The table gives volume per atom and density of 20 crystals that contain osmium. These are calculated values, obtained with SevenNet-0 in SevenNet. Note on the mass column: it is taken from the formula and was not calculated.

```
crystal    structure  volume per atom (Å³)  mean atomic mass (u)  density (g/cm³)
OsB2            Pmmn                 9.369                 70.62             12.5
LiOsO3           R3c                10.045                 49.03              8.1
LiOsO3          R-3c                10.245                 49.03              7.9
CuOsO3          R-3c                10.655                 60.35              9.4
Cu2IrOsO6        R-3                10.679                 60.55              9.4
Li2NbOsO6         R3                10.718                 39.30              6.1
Li2NbOsO6        R-3                10.799                 39.30              6.0
Os2As2O7       Fd-3m                11.817                 58.39              8.2
CoOs           P-3m1                12.830                124.58             16.1
OsSi           P2_13                13.771                109.16             13.2
TaOsBi2O8        I-4                13.850                 76.43              9.2
Os2P2NCl          Pc                13.905                 81.98              9.8
Ti2MnOs      Heusler                14.138                 85.23             10.0
TiOs       CsCl type                14.867                119.05             13.3
CsOs2O6        Fd-3m                15.090                 67.71              7.5
Nb3Os          Pm-3n                17.377                117.24             11.2
ZrOs       CsCl type                17.859                140.73             13.1
CaOsTeO2      P4/mmm                18.134                 77.98              7.1
YOs2        P6_3/mmc                18.208                156.46             14.3
OsSb2           Pnnm                22.258                144.58             10.8
```

The volume per atom ranges from 9.369 Å³ for OsB2 to 22.258 Å³ for OsSb2. In most cases, a larger volume per atom goes with a higher mean atomic mass.

Compare Li2NbOsO6 (R-3) and OsB2. Volume per atom: 10.799 Å³ and 9.369 Å³. Mean atomic mass: 39.30 u and 70.62 u. So Li2NbOsO6 (R-3) has the larger volume per atom but the lower mean atomic mass. Compare also CsOs2O6 with CoOs. The volume per atom is larger for CsOs2O6 (15.090 Å³) than for CoOs (12.830 Å³). The mean atomic mass does not follow. It is lower for CsOs2O6 (67.71 u) than for CoOs (124.58 u).